**Calculated formation energy, mean nearest-neighbour distance and band gap for crystals that contain magnesium**

Calculations with rev-vdW-DF2 in VASP provide the formation energy, mean nearest-neighbour distance and band gap of the 7 crystals that contain magnesium compiled below. Not all of these crystals are necessarily accessible. Calculations of this kind do not decide the question, and some crystals exist only on paper.

| crystal | structure | formation energy (eV/atom) | mean nearest-neighbour distance (Å) | band gap (eV) |
|---|---|---|---|---|
| Mg2CdGeO4 | Cm | -1.78 | 2.057 | 0.314 |
| Mg2CdSnO4 | Pmm2 | -1.76 | 2.053 | 0.186 |
| MgCuO2 | P4/nmm | -1.50 | 1.969 | 0.000 |
| Mg3CdS4 | P4mm | -0.91 | 2.496 | 0.512 |
| MgHgS2 | R3m | -0.73 | 2.512 | 0.235 |
| Mg2CdSn5Se8 | Pm | -0.60 | 2.697 | 0.706 |
| MgCuS2 | P4mm | -0.55 | 2.385 | 0.000 |

The mean band gap is 0.429 eV among the 4 crystals that contain cadmium and 0.078 eV among the remainder. The data show a tendency for the band gap to be larger in crystals whose mean nearest-neighbour distance is larger. Comparing MgCuS2 with Mg2CdSnO4 gives a counterexample. The mean nearest-neighbour distance of MgCuS2 (2.385 Å) exceeds that of Mg2CdSnO4 (2.053 Å), while the band gap of MgCuS2 (0.000 eV) is smaller than that of Mg2CdSnO4 (0.186 eV).